Here I report calculated shear modulus, lattice parameter a and Poisson's ratio for 6 crystals of space group P4/mmm that contain tellurium. All values come from PBEsol calculations carried out in the unnamed plane-wave code.

\begin{tabular}{lrrr}
\hline
crystal & shear modulus (GPa) & a (Å) & Poisson's ratio \\
\hline
SrCaTe2 & 23.3 & 4.5693 & 0.2450 \\
NaSbTe2 & 16.1 & 4.3813 & 0.3354 \\
Sn2Pb2TeSe2S & 27.8 & 4.2912 & 0.2770 \\
Th2SiGeTe2 & 50.3 & 4.1441 & 0.2526 \\
PtPbTeSe & 31.6 & 4.0383 & 0.3280 \\
CdPtTeSe & 33.0 & 3.9091 & 0.3490 \\
\hline
\end{tabular}

I find the largest lattice parameter a for SrCaTe2 and the smallest for CdPtTeSe, at 4.5693 Å and 3.9091 Å respectively. I observe a tendency for the shear modulus to decrease as the lattice parameter a increases, with some exceptions. An exception is found for SrCaTe2 and NaSbTe2: the lattice parameter a of SrCaTe2 is larger (4.5693 Å against 4.3813 Å), yet its shear modulus is higher (23.3 GPa against 16.1 GPa). Among the crystals, 3 contain selenium. Their mean lattice parameter a is 4.0795 Å, compared with 4.3649 Å for the others.